We calculated the minimum direct gap, electron affinity and ionisation energy of 7 films with (001) faces. The method was HSE06, and the program was VASP 6.6.1. The geometries used here come from an earlier relaxation with PBEsol.

| crystal | crystal structure | film | minimum direct gap (eV) | electron affinity (eV) | ionisation energy (eV) |
|---|---|---|---|---|---|
| TiO2(001) | Pbcn | 12.2 Å | 3.94 | 3.93 | 7.9 |
| KF(001) | rock salt | 21.2 Å | 6.73 | 0.82 | 7.6 |
| RbK2Br3(001) | – | 10 Å, K at the surface | 5.43 | 1.49 | 6.9 |
| SnF2(001) | P4_12_12 | 6.1 Å | 4.22 | 2.53 | 6.5 |
| MgO(001) | rock salt | 4.2 Å | 4.74 | 1.62 | 6.4 |
| Si(001) | diamond | 8.2 Å, H-capped | 2.18 | 3.41 | 5.6 |
| PbSe(001) | – | 9 Å, Pb at the surface | 1.34 | 3.51 | 4.9 |

In this table, the electron affinity mostly falls as the minimum direct gap rises. A few crystals may depart from this. The trend does not hold for TiO2(001) and Si(001). TiO2(001) has a larger minimum direct gap than Si(001) (3.94 eV and 2.18 eV). Its electron affinity of 3.93 eV is still larger than the 3.41 eV of Si(001). Of all crystals listed, KF(001) has the largest minimum direct gap (6.73 eV). PbSe(001) has the smallest minimum direct gap (1.34 eV).